Here we present volume per atom and elastic constant C33 for 20 crystals of space group P-6m2, all calculated with MACE-MPA-0 in MACE.

| crystal | volume per atom (Å³) | C33 (GPa) |
|---|---|---|
| WMo3N4 | 9.93 | 870.8 |
| HfTi5N6 | 9.84 | 550.2 |
| MnCoRh6 | 13.70 | 345.1 |
| InNi4Ag | 13.76 | 290.8 |
| Y2CuAgO4 | 16.56 | 250.9 |
| InCo4Bi | 14.55 | 244.5 |
| Al6CuIr | 15.45 | 230.6 |
| La2ZnGaNi8 | 14.99 | 229.1 |
| InNi3Bi | 16.85 | 207.8 |
| Gd2Se2S | 30.82 | 161.1 |
| Lu3YZr4Hf8 | 24.23 | 130.4 |
| Mg2PCl | 22.82 | 127.4 |
| LiCo6Bi4 | 17.09 | 97.0 |
| Zn3BiAs2P | 27.83 | 96.2 |
| ScAl2Sb3 | 24.15 | 94.9 |
| KZn4PO3 | 16.43 | 88.7 |
| InSb2P3 | 27.60 | 85.8 |
| Sc2GaInSe6 | 26.17 | 69.6 |
| GaInBi2Se6 | 29.28 | 68.0 |
| Na6GeSe | 27.14 | 29.4 |

The elastic constant C33 ranges from 29.4 GPa for Na6GeSe to 870.8 GPa for WMo3N4. As a general tendency, the elastic constant C33 is lower in crystals whose volume per atom is larger. Gd2Se2S and KZn4PO3 go against this trend: Gd2Se2S has the larger volume per atom of the two (30.82 Å³ against 16.43 Å³), yet its elastic constant C33 is higher (161.1 GPa against 88.7 GPa).